### Calculated band gap, electron affinity and ionisation energy of single layers that contain selenium

This table holds 6 single layers that contain selenium. Each row gives the band gap, electron affinity and ionisation energy, calculated with optB86b-vdW in VASP 6.6.1. The crystal structures come from an earlier relaxation with rev-vdW-DF2.

\begin{tabular}{lrrr}
\hline
crystal & band gap (eV) & electron affinity (eV) & ionisation energy (eV) \\
\hline
GeSe & 1.130 & 3.5 & 4.61 \\
Ge2SeS & 1.393 & 3.4 & 4.78 \\
WTeSe & 1.185 & 3.8 & 4.99 \\
MoTeSe & 1.158 & 4.0 & 5.19 \\
ZrSe2 & 0.443 & 5.3 & 5.72 \\
PtSeS & 1.449 & 4.6 & 6.05 \\
\hline
\end{tabular}

PtSeS has the highest ionisation energy in the table, at 6.05 eV. GeSe has the lowest, at 4.61 eV. The ionisation energy and the electron affinity tend to rise together. A higher ionisation energy usually goes with a larger electron affinity. GeSe has an ionisation energy of 4.61 eV and an electron affinity of 3.5 eV. Ge2SeS has a higher ionisation energy, 4.78 eV. Its electron affinity, 3.4 eV, is nonetheless smaller. This pair goes against the trend.